The table below lists the mean nearest-neighbour distance, formation energy and density of 17 crystals of space group R3m that contain lead, as calculated with PBEsol in VASP. Unlike the other columns, the mean atomic mass is obtained directly from the composition.

```
crystal,mean nearest-neighbour distance (Å),mean atomic mass (u),formation energy (eV/atom),density (g/cm³)
Si5Sn3Pb6,2.6501,124,0.36,6.6
Cd3PbS4,2.5596,84,-0.52,5.2
HfNbPb2O6,2.1417,78,-2.35,9.6
GePb4C5,2.0373,96,1.12,9.3
SnPb4TeSe4,3.0389,139,-0.49,8.0
Cd3PbTe4,2.8469,132,-0.29,5.9
Si3Sn2Pb3,2.7152,118,0.26,7.1
Si3Ge3Pb2C2,2.2112,74,0.50,6.4
PtPbTeS,2.6826,140,-0.25,9.9
SiSn3Pb6,2.8434,163,0.29,7.3
TiNbPb2O6,2.1215,65,-2.27,8.6
Mg4PbTe4Se,2.7512,89,-0.73,4.4
SnPb3Se4,2.9423,132,-0.51,7.8
Zn3PbS4,2.3784,66,-0.64,5.0
ZrNbPb2O6,2.1314,69,-2.31,8.3
Si6GePb3,2.4686,86,0.35,5.6
Mg2Pb3SeS4,2.7960,88,-0.85,6.4
```

The mean nearest-neighbour distances range from 2.0373 Å for GePb4C5 to 3.0389 Å for SnPb4TeSe4. In general, the mean nearest-neighbour distance is larger where the mean atomic mass is higher. This does not hold for GePb4C5 compared with Zn3PbS4. With a higher mean atomic mass, 96 u versus 66 u, GePb4C5 nonetheless has a smaller mean nearest-neighbour distance, 2.0373 Å versus 2.3784 Å. In TiNbPb2O6 2.1215 Å, ZrNbPb2O6 2.1314 Å, HfNbPb2O6 2.1417 Å, where one element is exchanged for successive members of the same group, the mean nearest-neighbour distance grows from each compound to the next.

No statement on the synthesis of these crystals is implied by the calculations, and a number of them are hypothetical.